We ran PBE calculations in VASP for 10 point defects in crystals that contain gallium. The table shows the resulting maximum gap near the Fermi level and maximum atomic spin moment.

```
crystal,crystal structure,defect,max. gap near the Fermi level (eV),max. spin moment of an atom (μB)
GaInS3,R3c,"Zn-doped, cell of 30 atoms",0.2,0.076
AlGaS3,C2/m,"S-on-Al antisite, cell of 30 atoms",0.7,0.246
ScGaCu2O4,P-3m1,"Cu vacancy, cell of 31 atoms",1.2,0.136
Al4GaInN6,P3m1,"Hg-doped, cell of 36 atoms",1.4,0.143
AlGaIn2O6,P-6m2,"Cd-doped, cell of 30 atoms",1.5,0.104
Al3Ga2InN6,P1,"Ga vacancy (site 2 of 2), cell of 35 atoms",1.5,0.450
ZnGa2O4,spinel,6.25% N,1.6,0.394
Al3GaB2N6,Cm,"Al vacancy (site 2 of 3), cell of 35 atoms",2.1,0.501
AlGa2InO6,R3,"Al vacancy, cell of 39 atoms",2.4,0.271
ScAl2GaO6,R3,"Sc vacancy, cell of 39 atoms",3.8,0.428
```

- The maximum gap near the Fermi level is largest for the Sc vacancy in ScAl2GaO6 (3.8 eV) and smallest for Zn-doped GaInS3 (0.2 eV).
- As a rule, a larger maximum gap near the Fermi level comes with a larger maximum atomic spin moment. There may be exceptions.
- The trend is not strict. For Cd-doped AlGaIn2O6 the maximum gap near the Fermi level is 1.5 eV, for the S-on-Al antisite in AlGaS3 it is 0.7 eV. So Cd-doped AlGaIn2O6 has the larger maximum gap near the Fermi level. But the maximum atomic spin moment of Cd-doped AlGaIn2O6 (0.104 μB) is smaller than that of the S-on-Al antisite in AlGaS3 (0.246 μB).
- Take the 5 crystals that contain oxygen. On average, their maximum gap near the Fermi level is 2.1 eV. The other crystals average 1.2 eV.